Table entries give the net spin moment per atom and Fermi velocity for 10 crystals that contain cobalt. These values come from r2SCAN calculations carried out in VASP. The structures were not relaxed at the level used here. They were relaxed beforehand with LDA. The mean atomic mass is not a calculated result. It follows directly from the chemical formula.

| crystal | structure | net moment per atom (μB) | mean atomic mass (u) | mean Fermi velocity (×10⁵ m/s) |
|---|---|---|---|---|
| InCoCuPd | F-43m | 0.46 | 85.9 | 7.413 |
| InCoCuAu | F-43m | 0.42 | 108.6 | 7.053 |
| Fe3Co | R-3m | 2.38 | 56.6 | 6.287 |
| CoAg | WC type | 0.88 | 83.4 | 5.628 |
| CoNiCuPt | Pmmm | 0.78 | 94.1 | 4.849 |
| CoPd | P-3m1 | 1.13 | 82.7 | 4.256 |
| FeCoNiPt | P4mm | 1.46 | 92.1 | 3.903 |
| CoRh | Pmmn | 1.25 | 80.9 | 3.266 |
| Fe2CoNi | P4/mmm | 2.07 | 57.3 | 3.060 |
| CoO | rock salt | 1.50 | 37.5 | 1.032 |

Where the mean atomic mass is higher, the net spin moment per atom is mostly smaller. The tendency does not hold for FeCoNiPt and CoAg: FeCoNiPt has the higher mean atomic mass, 92.1 u against 83.4 u, but a larger net spin moment per atom, 1.46 μB against 0.88 μB.